**Volume per atom and lattice thermal conductivity at 300 K for a set of crystals that contain magnesium**

This table collects calculated volume per atom and lattice thermal conductivity at 300 K for 15 crystals that contain magnesium. The calculations were carried out in UPET 0.3.1 with PET-MAD-S 1.6+D3(BJ). Unlike the other columns, the mean atomic mass comes straight from the formula rather than from the calculations.

| crystal | structure | volume per atom (Å³) | mean atomic mass (u) | lattice thermal conductivity at 300 K (W/(m K)) |
|---|---|---|---|---|
| MgZn3O4 | Pm-3m | 9.507 | 36 | 16 |
| MgTe | P4_2/mnm | 34.592 | 76 | 5 |
| MgTe | R3m | 33.132 | 76 | 11 |
| BaMg2P2 | P-3m1 | 24.666 | 50 | 7 |
| MgCd4Te3Se2 | R3m | 31.659 | 101 | 3 |
| Mg3ZnO4 | Pm-3m | 9.251 | 25 | 23 |
| CsMgF3 | cubic perovskite | 14.559 | 43 | 4 |
| MgSe | P4_2/mnm | 27.034 | 52 | 8 |
| MgO | P4_2/mnm | 12.210 | 20 | 77 |
| MgCdSe2 | P3m1 | 27.080 | 74 | 8 |
| MgS | P4_2/mnm | 23.307 | 28 | 17 |
| MgCO3 | R-3c | 9.180 | 17 | 18 |
| MgZnSeS | P3m1 | 22.395 | 50 | 13 |
| MgO | rock salt | 9.141 | 20 | 61 |
| MgTe | zinc blende | 33.075 | 76 | 15 |

In most cases a higher lattice thermal conductivity at 300 K goes with a lower mean atomic mass. MgTe (zinc blende) and CsMgF3 are a case where the tendency fails, since MgTe (zinc blende) has the higher lattice thermal conductivity at 300 K (15 W/(m K) compared with 4 W/(m K)) but a mean atomic mass that is higher (76 u compared with 43 u). Another case that does not fit is MgTe (R3m) against BaMg2P2. Although MgTe (R3m) has the higher lattice thermal conductivity at 300 K, at 11 W/(m K) rather than 7 W/(m K), its mean atomic mass of 76 u is higher than the 50 u calculated for BaMg2P2.